The following table gives the Young's modulus, maximum zone-centre phonon frequency without LO shift and volume per atom for 8 crystals that contain nickel. The values are results of MACE-MPA-0 calculations run in MACE. The column for mean atomic mass requires no calculation, since it is determined by the chemical formula. Calculations of this kind do not show whether all of these crystals can be made. Some of them exist only on paper.

<table>
<tr><th>crystal</th><th>structure</th><th>Young's modulus (GPa)</th><th>mean atomic mass (u)</th><th>max. phonon at Γ, no LO shift (cm⁻¹)</th><th>volume per atom (Å³)</th></tr>
<tr><td>NiPd2PtGe2</td><td>P-4m2</td><td>94.3</td><td>102</td><td>252.79</td><td>15.03</td></tr>
<tr><td>Ni3Cu3Sb2</td><td>P-4m2</td><td>120.4</td><td>76</td><td>194.66</td><td>13.73</td></tr>
<tr><td>Ti4Ni3PdSi4</td><td>Pm</td><td>215.8</td><td>49</td><td>375.25</td><td>13.68</td></tr>
<tr><td>Mn2Ni6Pd3Pt</td><td>Pmm2</td><td>201.6</td><td>81</td><td>241.40</td><td>12.98</td></tr>
<tr><td>Co3NiPtRu5</td><td>P4mm</td><td>337.3</td><td>94</td><td>214.49</td><td>12.92</td></tr>
<tr><td>Ni7PdSi8</td><td>Cm</td><td>184.7</td><td>46</td><td>370.25</td><td>12.42</td></tr>
<tr><td>CoNiSiGe</td><td>P2_1</td><td>191.3</td><td>55</td><td>364.07</td><td>11.74</td></tr>
<tr><td>Co2NiPtB4</td><td>Pm</td><td>190.1</td><td>52</td><td>649.27</td><td>8.66</td></tr>
</table>

In general, the mean atomic mass is lower where the maximum zone-centre phonon frequency without LO shift is higher. The trend does not hold for all pairs. The maximum zone-centre phonon frequency without LO shift of NiPd2PtGe2 is higher than that of Ni3Cu3Sb2 (252.79 cm⁻¹ against 194.66 cm⁻¹), but its mean atomic mass is higher (102 u against 76 u).